For 9 crystals that contain nitrogen, the band gaps were calculated with LDA, using VASP, and are summarised in the table. Unlike the other values, the mean atomic mass was not calculated but taken from the formula.

```
crystal  structure  band gap (eV)  mean atomic mass (u)
Hf2N        rutile           0.00                 123.7
H4IN        P4/nmm           3.40                  24.2
YN       rock salt           0.01                  51.5
AlN           Imm2           2.84                  20.5
BN              P1           3.48                  12.4
GaAlN2       P-4m2           3.06                  31.2
BH8C2N         P-1           4.94                   4.7
MgIn2N2       R-3m           0.47                  56.4
Nb8N5         Cmmm           0.00                  62.6
```

On the whole, the band gap is smaller where the mean atomic mass is higher, although the tendency is not strict. One departure from this is found for H4IN compared with AlN. The mean atomic mass is higher for H4IN (24.2 u against 20.5 u), but the band gap is larger (3.40 eV against 2.84 eV).